**Point defects in crystals that contain molybdenum compared by maximum shift of a host atom and outward shift of the neighbours**

The table lists maximum shift of a host atom and outward shift of the neighbours for 18 point defects in crystals that contain molybdenum, all calculated with MACE-MPA-0 in MACE 0.3.16.

\begin{tabular}{lrrrr}
\hline
crystal & crystal structure & defect & max. shift of a host atom (Å) & mean outward shift of neighbours (Å) \\
\hline
CsInWMoO8 & P3m1 & O vacancy (site 4 of 4), cell of 35 atoms & 0.906 & -0.48 \\
ReW2MoS8 & – & S vacancy (next to 1 Mo, 1 Re and 1 W), sheet, cell of 35 atoms & 0.375 & -0.11 \\
Na2MoO4 & spinel & O vacancy, cell of 27 atoms & 0.370 & 0.37 \\
MoTeSe & – & Mo-on-Se antisite, sheet, cell of 36 atoms & 0.247 & 0.21 \\
WMoSi2Ge2 & Amm2 & Ge vacancy (next to 2 Ge, 2 Mo, 3 Si and 3 W), cell of 35 atoms & 0.206 & -0.05 \\
CrWMo2N4 & P3m1 & Mo vacancy (site 2 of 2), cell of 31 atoms & 0.197 & 0.00 \\
TiMo3N4 & P-6m2 & Mo vacancy (site 1 of 2), +1.5\% biaxial strain in the (0001) plane, cell of 31 atoms & 0.165 & 0.06 \\
NbMoGe4 & Pmc2\_1 & Mo vacancy, cell of 23 atoms & 0.147 & -0.03 \\
Mo2AlN & P6\_3/mmc & N vacancy, cell of 31 atoms & 0.146 & -0.14 \\
MoS2 & – & Mo vacancy, sheet, cell of 35 atoms & 0.135 & -0.13 \\
MoN & P6\_3mc & N vacancy (site 2 of 2), cell of 31 atoms & 0.113 & -0.07 \\
Hf3MoC4 & R-3m & C vacancy (next to 6 Hf), cell of 31 atoms & 0.097 & 0.08 \\
MoSi2 & I4/mmm & Si vacancy, cell of 26 atoms & 0.093 & 0.01 \\
Li2CuWMoO8 & P1 & Cu-on-Li antisite (site 2 of 2), cell of 26 atoms & 0.065 & -0.03 \\
Nb2MoN3 & P-6m2 & N vacancy (next to 3 Mo and 3 Nb), cell of 23 atoms & 0.065 & -0.04 \\
TaWMoN3 & R3 & Mo-on-Ta antisite, cell of 24 atoms & 0.030 & -0.01 \\
WMoSi3Ge & P4mm & Si-on-Ge antisite, cell of 24 atoms & 0.026 & -0.02 \\
W2MoSi6 & C222 & W-on-Mo antisite, cell of 36 atoms & 0.007 & 0.00 \\
\hline
\end{tabular}

With 0.37 Å, the O vacancy in Na2MoO4 has the largest outward shift of the neighbours in the table, while the O vacancy in CsInWMoO8 has the smallest, -0.48 Å. Comparing the maximum shift of a host atom with the outward shift of the neighbours row by row gives no clear pattern.